### Table of density and mean nearest-neighbour distance for crystals of space group Pm

Listed here are 10 crystals of space group Pm with their density and mean nearest-neighbour distance. These are calculated values, obtained with SevenNet-0 in SevenNet, not measurements.

| crystal | density (g/cm³) | mean nearest-neighbour distance (Å) |
|---|---|---|
| La3In4BiO12 | 7.341 | 2.229 |
| Co6PdIr3 | 13.692 | 2.503 |
| Al2GaInO6 | 4.998 | 1.879 |
| Pd3PtSi2Ge2 | 9.359 | 2.479 |
| Al2Ga2SbP3 | 3.756 | 2.403 |
| Si3Ge2PbC2 | 5.599 | 2.111 |
| Ni4Pt4Si7Ge | 9.496 | 2.365 |
| Li8H6BrClO6 | 1.722 | 1.473 |
| LaIn4Bi3O12 | 8.211 | 2.218 |
| Co2Ni3Pd3Ge8 | 8.511 | 2.417 |

The largest mean nearest-neighbour distance in the table belongs to Co6PdIr3 (2.503 Å). The smallest mean nearest-neighbour distance belongs to Li8H6BrClO6 (1.473 Å). The density and the mean nearest-neighbour distance tend to go together here. Where the density is higher, the mean nearest-neighbour distance is mostly larger as well. One exception is LaIn4Bi3O12. Its density is higher than that of Al2Ga2SbP3 (8.211 g/cm³ against 3.756 g/cm³), yet its mean nearest-neighbour distance is smaller (2.218 Å against 2.403 Å).